## Crystals that contain oxygen: elastic constant C44 and mean nearest-neighbour distance

This table gathers the elastic constant C44 and mean nearest-neighbour distance of 6 crystals that contain oxygen, all computed at the PBEsol level with Quantum ESPRESSO.

```
crystal,C44 (GPa),mean nearest-neighbour distance (Å)
GaAsO3 (R3m),8.24,1.841
SiGeO4 (I-4),21.30,1.649
Ti2N2O (I4/mmm),28.43,1.879
TiZnO3 (R-3),38.49,1.899
Ca2SO (P4/mmm),44.74,2.639
Y2O3 (P-3m1),87.30,2.258
```

Crystals with a higher elastic constant C44 tend, on the whole, to have a larger mean nearest-neighbour distance as well. The trend fails for SiGeO4 against GaAsO3: SiGeO4 leads in elastic constant C44 (21.30 GPa against 8.24 GPa), but its mean nearest-neighbour distance is smaller (1.649 Å against 1.841 Å). The mean nearest-neighbour distance ranges from 1.649 Å for SiGeO4 to 2.639 Å for Ca2SO.